## Crystals that contain cadmium, calculated bulk modulus, shear modulus and volume per atom

For 10 crystals that contain cadmium, the bulk modulus, shear modulus and volume per atom given below were calculated with PBE, using VASP.

```
crystal      structure  bulk modulus (GPa)  shear modulus (GPa)  volume per atom (Å³)
CdHgTeS          P-4m2               41.78                13.48                31.326
ZnCd2Se3         I-4m2               48.52                17.82                27.634
ZnCdHg2SeS3       Pmm2               52.44                18.13                25.724
PrMg2Cd        Heusler               36.59                17.85                24.631
Ga2CdS4            I-4               37.37                21.52                23.534
Mg2ZnCdS4         P3m1               57.49                20.42                23.061
Na2CdSi          F-43m               32.67                14.84                21.157
Li4ZnCd3P4       P-43m               56.23                39.04                18.331
ZnCdO2            Cmmm              100.61                23.34                15.285
Y2ZrCdO6        P2_1/c               99.05                46.18                14.140
```

CdHgTeS has the largest volume per atom in the table, 31.326 Å³. The smallest value, 14.140 Å³, belongs to Y2ZrCdO6. Where the shear modulus is higher, the volume per atom is mostly smaller.

Although ZnCdHg2SeS3 has a higher shear modulus than Na2CdSi (18.13 GPa and 14.84 GPa), its volume per atom of 25.724 Å³ is larger than the 21.157 Å³ of Na2CdSi. Among the crystals, the 4 that contain sulfur average 25.911 Å³ in volume per atom, against 20.196 Å³ for the remainder.